Listed below are the calculated minimum direct gap, volume per atom and effective electron mass of 8 crystals of space group P2_1. All values come from PBE calculations carried out in the unnamed code.

```
crystal	minimum direct gap (eV)	volume per atom (Å³)	electron mass (mₑ)
SiGeN2O	3.6	13.200	0.4
YTaO4	3.4	12.155	1.6
ZrHfO4	3.8	11.922	1.5
Ca2YInTe5	0.9	32.869	0.3
ZrTiO4	2.7	10.966	3.8
Ba2Al4AsP3	1.1	24.945	0.5
ZrSiO4	2.4	10.262	1.3
SnCO4	1.8	11.942	0.5
```

As a general tendency, the volume per atom is smaller where the effective electron mass is larger. The tendency does not hold for every pair. For YTaO4, the effective electron mass is larger than for ZrSiO4 (1.6 mₑ and 1.3 mₑ), but the volume per atom is larger (12.155 Å³ and 10.262 Å³). For the 3 crystals that contain zirconium, the volume per atom averages 11.050 Å³. The other crystals average 19.022 Å³.